### Calculated maximum atomic spin moment and gap between filled and empty levels for point defects in crystals that contain hafnium

The table lists the maximum atomic spin moment and gap between filled and empty levels of 8 point defects in crystals that contain hafnium, calculated with PBE in CP2K 2026.2.

| crystal | crystal structure | defect | max. spin moment of an atom (μB) | gap between filled and empty levels (eV) |
|---|---|---|---|---|
| Zr2HfTiO8 | P-42m | 12.5% N | 0.9 | 1.06 |
| ZrHfTi2O8 | Pm | P-doped, cell of 24 atoms | 0.9 | 0.99 |
| HfTiO4 | I-4m2 | H interstitial, cell of 31 atoms | 0.6 | 0.70 |
| HfO2 | P2_1/c | F interstitial, cell of 25 atoms | 0.6 | 0.68 |
| HfSnSe2S2 | C2 | Al-doped, cell of 30 atoms | 0.4 | 0.39 |
| HfGeO4 | I4_1/a | 12.5% Al | 0.1 | 0.00 |
| HfSnS4 | I-4 | Ga-doped, cell of 30 atoms | 0.2 | 0.00 |
| HfSiO4 | F-43m | B-doped, cell of 24 atoms | 0.2 | 0.00 |

Averaged over the 3 crystals that contain titanium, the gap between filled and empty levels is 0.92 eV. For the others it is 0.21 eV. On the whole, the maximum atomic spin moment is larger where the gap between filled and empty levels is larger.